# Volume per atom and Young's modulus of crystals of three elements

Calculations with LDA in VASP yielded the volume per atom and Young's modulus of 9 crystals of three elements, which are listed below.

| crystal | structure | volume per atom (Å³) | Young's modulus (GPa) |
|---|---|---|---|
| TaNbN2 | Imm2 | 10.508 | 647.3 |
| GeSnO4 | Cmmm | 10.544 | 289.0 |
| AgNO3 | R-3c | 11.773 | 33.1 |
| ZrHf3O8 | P2/m | 12.194 | 276.1 |
| Ga2InN3 | P3m1 | 12.386 | 215.5 |
| TaV2W3 | Cmmm | 14.811 | 263.8 |
| AlCuAu | half-Heusler | 15.934 | 11.3 |
| Zn2SeS | R3m | 20.147 | 88.6 |
| YAgSe2 | P3m1 | 24.475 | 46.4 |

Crystals with a larger volume per atom tend to have a lower Young's modulus. One departure from the trend involves TaV2W3 and AgNO3: TaV2W3 has the larger volume per atom of the two (14.811 Å³ versus 11.773 Å³) but the higher Young's modulus (263.8 GPa versus 33.1 GPa). Among the crystals considered, TaNbN2 has the highest Young's modulus (647.3 GPa) and AlCuAu the lowest (11.3 GPa). Comparable values of the volume per atom (10.508 Å³ for TaNbN2, 10.544 Å³ for GeSnO4) are accompanied by distinctly different values of the Young's modulus (647.3 GPa and 289.0 GPa).